## Minimum optical phonon frequency, shear modulus and transverse speed of sound for a set of crystals of three elements: calculated values

For 14 crystals of three elements, the minimum optical phonon frequency, shear modulus and transverse speed of sound were calculated with MACE-MPA-0 using MACE. The results are collected in the following table.

<table>
<tr><th>crystal</th><th>structure</th><th>min. optical phonon at Γ (cm⁻¹)</th><th>shear modulus (GPa)</th><th>transverse speed of sound (km/s)</th></tr>
<tr><td>LaLuSe3</td><td>Pnma</td><td>23.28</td><td>25.14</td><td>1.9</td></tr>
<tr><td>Al8CuAg3</td><td>C222</td><td>47.98</td><td>20.22</td><td>2.0</td></tr>
<tr><td>SrCrO4</td><td>I4_1/amd</td><td>89.11</td><td>15.19</td><td>2.1</td></tr>
<tr><td>Al2NiAg</td><td>R-3m</td><td>59.62</td><td>36.12</td><td>2.4</td></tr>
<tr><td>TiTaMo2</td><td>P4mm</td><td>117.38</td><td>65.62</td><td>2.5</td></tr>
<tr><td>Pd4Si3Ge</td><td>Pm</td><td>78.57</td><td>55.12</td><td>2.6</td></tr>
<tr><td>MgGa6Fe6</td><td>P6/mmm</td><td>74.36</td><td>60.16</td><td>2.9</td></tr>
<tr><td>TaRuS4</td><td>P2_1/c</td><td>-79.82</td><td>60.94</td><td>3.0</td></tr>
<tr><td>TiTaAl2</td><td>Cmmm</td><td>104.43</td><td>66.74</td><td>3.0</td></tr>
<tr><td>SnSiO4</td><td>Pnc2</td><td>141.71</td><td>56.23</td><td>3.1</td></tr>
<tr><td>TiWO4</td><td>P2_1/c</td><td>-108.02</td><td>71.68</td><td>3.2</td></tr>
<tr><td>Ru2SiGe</td><td>P4/mmm</td><td>97.21</td><td>97.83</td><td>3.2</td></tr>
<tr><td>TaFeO4</td><td>P2_1/c</td><td>67.38</td><td>92.92</td><td>3.6</td></tr>
<tr><td>ZnSiO3</td><td>R32</td><td>72.61</td><td>77.69</td><td>3.9</td></tr>
</table>

Sorting the crystals by minimum optical phonon frequency does not bring out any consistent trend in the shear modulus. No crystal in the table exceeds the minimum optical phonon frequency of SnSiO4, which is 141.71 cm⁻¹, and none falls below that of TiWO4, which is -108.02 cm⁻¹. A negative value among the phonon frequencies stands for an imaginary frequency. It follows that the structure is unstable in the form in which it was calculated.